## Computed lattice parameter a, transverse speed of sound and maximum zone-centre phonon frequency without LO shift for a set of crystals of space group P-4m2 that contain phosphorus

The following table contains the calculated lattice parameter a, transverse speed of sound and maximum zone-centre phonon frequency without LO shift for 9 crystals of space group P-4m2 that contain phosphorus. All values were obtained with PET-OMAD-S in UPET 0.3.1.

| crystal | a (Å) | transverse speed of sound (km/s) | max. phonon at Γ, no LO shift (cm⁻¹) |
|---|---|---|---|
| Al2PN | 3.471 | 4.88 | 533.1 |
| Al4AsP3 | 3.905 | 3.87 | 453.4 |
| Al3InP4 | 3.934 | 3.49 | 448.1 |
| In2PN | 3.840 | 2.63 | 443.8 |
| AlGa2InP4 | 3.921 | 3.12 | 432.8 |
| Al2SbP | 4.097 | 3.08 | 385.8 |
| Ga4AsP3 | 3.884 | 3.11 | 363.6 |
| Ga3InTl2P6 | 4.011 | 2.40 | 341.4 |
| In4AsP3 | 4.194 | 2.45 | 319.5 |

On the whole, the transverse speed of sound and the maximum zone-centre phonon frequency without LO shift rose together: crystals whose transverse speed of sound was higher mostly also had a higher maximum zone-centre phonon frequency without LO shift. An exception was Ga4AsP3, whose transverse speed of sound of 3.11 km/s exceeded the 2.63 km/s of In2PN, while its maximum zone-centre phonon frequency without LO shift of 363.6 cm⁻¹ was lower than the 443.8 cm⁻¹ of In2PN. The transverse speed of sound ranged from 2.40 km/s for Ga3InTl2P6 to 4.88 km/s for Al2PN.